**Computed values of density, bulk modulus and Young's modulus in crystals that contain calcium**

Each row of the table is one of 11 crystals that contain calcium. The columns hold density, bulk modulus and Young's modulus. These were obtained from calculations with SevenNet-0+D3(BJ) in SevenNet.

| crystal | structure | density (g/cm³) | bulk modulus (GPa) | Young's modulus (GPa) |
|---|---|---|---|---|
| CaHfTiPbO6 | Pm | 7.143 | 113 | 126 |
| ThCa2HfBr12 | Pmm2 | 5.294 | 24 | 27 |
| Sr2CaGa3Ge3H3 | R3 | 4.944 | 47 | 43 |
| SrCaZr2O6 | Cmmm | 4.894 | 152 | 219 |
| SrCa2Ga3Ge3H3 | R3 | 4.721 | 52 | 46 |
| Ca12Bi2Sb3PO3 | Fmm2 | 4.321 | 48 | 55 |
| CaWS4 | I4_1/a | 4.187 | 39 | 30 |
| Ca4SbAsO | I4mm | 3.759 | 52 | 61 |
| CaMgCd2Cl8 | P2/m | 3.178 | 21 | 27 |
| Ca2NCl | P-3m1 | 2.867 | 60 | 74 |
| Ca2HN | P-3m1 | 2.486 | 53 | 77 |

The density ranges from 2.486 g/cm³ for Ca2HN to 7.143 g/cm³ for CaHfTiPbO6. In this table, the Young's modulus and the density show no clear relation.

Not all of these crystals are known to be makeable. Some exist only on paper, and calculations of this kind do not settle the question.